Here we have 11 point defects in crystals that contain oxygen. Their maximum shift of a host atom, gap between filled and empty levels and outward shift of the neighbours were computed with PBEsol, using VASP.

| crystal | crystal structure | defect | max. shift of a host atom (Å) | gap between filled and empty levels (eV) | mean outward shift of neighbours (Å) |
|---|---|---|---|---|---|
| MgZnO2 | P3m1 | Zn-on-Mg antisite, cell of 36 atoms | 0.02 | 1.60 | 0.01 |
| ScAl2InO6 | R3 | Al-on-In antisite, cell of 40 atoms | 0.22 | 3.70 | -0.16 |
| La4Se3O4 | Amm2 | La vacancy (site 1 of 3), cell of 32 atoms | 0.68 | 0.00 | 0.32 |
| WMoO6 | P4cc | Mo-on-W antisite, cell of 32 atoms | 0.02 | 0.61 | -0.01 |
| LaYAl2O6 | R32 | La-on-Y antisite, cell of 40 atoms | 0.11 | 4.40 | 0.11 |
| ZrTi3O8 | Pm | Ti vacancy (site 1 of 3), cell of 23 atoms | 1.52 | 0.49 | -0.16 |
| MgZnCdO3 | P3m1 | Zn-on-Mg antisite (site 2 of 2), cell of 36 atoms | 0.03 | 0.19 | 0.01 |
| ScAl3O6 | P-3m1 | Sc-on-Al antisite (5-fold site), cell of 40 atoms | 0.13 | 4.14 | 0.12 |
| GaInO3 | P6_3/mmc | In-on-Ga antisite, cell of 30 atoms | 0.15 | 1.53 | 0.13 |
| InGaZnO4 | R3m | In-on-Zn antisite, cell of 28 atoms | 0.11 | 0.00 | 0.08 |
| MgZn3O4 | P3m1 | Mg-on-Zn antisite (site 1 of 6), cell of 48 atoms | 0.02 | 1.11 | -0.01 |

For these crystals, the maximum shift of a host atom does not follow the outward shift of the neighbours in any consistent way.